Maximum shift of a host atom and density of states near the Fermi level for a set of oxygen interstitials in crystals that contain nitrogen

Calculations with the unnamed plane-wave code at the r2SCAN level furnish the maximum shift of a host atom and density of states near the Fermi level of the 9 oxygen interstitials in crystals that contain nitrogen collected in the following table.

| crystal | crystal structure | defect | max. shift of a host atom (Å) | DOS within 0.4 eV of the Fermi level (states/eV per atom) |
|---|---|---|---|---|
| NbN | WC type | O interstitial, −0.5% biaxial strain in the (0001) plane, cell of 37 atoms | 0.1 | 0.077 |
| Ti5Ge3N | P6_3/mcm | O interstitial, cell of 37 atoms | 2.1 | 0.495 |
| Hf3CN2 | I4/mmm | O interstitial, cell of 31 atoms | 0.3 | 0.196 |
| Zr2Hf3N5 | R-3m | O interstitial, cell of 41 atoms | 0.3 | 0.275 |
| V5P3N | P6_3/mcm | O interstitial, cell of 37 atoms | 0.7 | 0.779 |
| HfN | I4/mmm | O interstitial, +0.75% biaxial strain in the (001) plane, cell of 33 atoms | 0.3 | 0.295 |
| ZrTi4N5 | I4/m | O interstitial, cell of 31 atoms | 0.4 | 0.377 |
| ScHf6N8 | Fm-3m | O interstitial, cell of 31 atoms | 0.2 | 0.137 |
| TaNbCN | Pmm2 | O interstitial, cell of 33 atoms | 0.2 | 0.426 |

A higher density of states near the Fermi level tends to accompany a larger maximum shift of a host atom in this table. Compare the O interstitial in TaNbCN with the O interstitial in Hf3CN2. With 0.426 states/eV per atom against 0.196 states/eV per atom, the O interstitial in TaNbCN has a higher density of states near the Fermi level, yet its maximum shift of a host atom of 0.2 Å is smaller than the 0.3 Å of the O interstitial in Hf3CN2. At 2.1 Å, the maximum shift of a host atom of the O interstitial in Ti5Ge3N is the largest in the table, whereas that of the O interstitial in NbN, at 0.1 Å, is the smallest.